Crystals that contain potassium: calculated formation energy and volume per atom

This table collects calculated formation energy and volume per atom for 16 crystals that contain potassium, obtained with SevenNet-0 in SevenNet 0.13.0.

```
crystal        structure  formation energy (eV/atom)  volume per atom (Å³)
K2ZrZnS4           F-43m                     -0.9279                  38.5
K2AgF4              Cmmm                     -2.0066                  19.4
KLi2AuO2            I4mm                     -1.2691                  15.2
KLaRu2O6          P4/mmm                     -1.7235                  12.6
KInRh       half-Heusler                      0.2539                  26.5
K2ReCl6            Fm-3m                     -1.3686                  28.6
KHF2                R-3m                     -2.2934                  17.9
KBe2BO3F2            R32                     -2.8700                  12.3
KIO4              I4_1/a                     -0.7870                  18.7
KLaHf2O6            Imm2                     -3.3177                  13.9
K2Na5AgSe4            Cm                     -0.9609                  27.2
K3P             P6_3/mmc                     -0.2477                  35.7
KEuHfNbO6         P4/nmm                     -2.9146                  13.8
KAgO              I4/mmm                     -0.8401                  23.2
RbKAl2F8            Cmmm                     -3.3327                  14.1
KNaGa2O4             P-1                     -1.7512                  11.8
```

In general, the formation energy is higher where the volume per atom is larger. K2ReCl6 and KIO4 are one exception to this tendency: K2ReCl6 has the larger volume per atom (28.6 Å³ against 18.7 Å³), yet its formation energy is lower (-1.3686 eV/atom against -0.7870 eV/atom). The tendency likewise fails for RbKAl2F8 and KNaGa2O4. With 14.1 Å³, RbKAl2F8 exceeds KNaGa2O4 (11.8 Å³) in volume per atom, yet the formation energy of RbKAl2F8 (-3.3327 eV/atom) is lower than that of KNaGa2O4 (-1.7512 eV/atom). For the 8 crystals that contain oxygen, the mean volume per atom is 15.2 Å³, against 26.0 Å³ for the rest. Among these crystals, the volume per atom is largest for K2ZrZnS4 (38.5 Å³) and smallest for KNaGa2O4 (11.8 Å³).